## Minimum optical phonon frequency and volume per atom in a set of crystals of space group R3m that contain selenium

UPET 0.3.1 was used with PET-OMAD-S+D3(BJ) for all entries. The table holds minimum optical phonon frequency and volume per atom. It covers 9 crystals of space group R3m that contain selenium.

```
crystal,min. optical phonon at Γ (cm⁻¹),volume per atom (Å³)
Zn4CdTe2Se3,22.76,24.7
InAs3Se3S3,24.48,20.5
BiSb3Se6,27.69,25.3
ZnCdSe2,37.97,24.4
In2SeS,39.95,25.9
Bi2TeSeS,48.30,27.3
SbAsTe2Se,55.23,26.0
As2Te2Se,67.48,23.9
Be3CdSe3S,78.19,18.2
```

The volume per atom and the minimum optical phonon frequency show no clear relation in this table.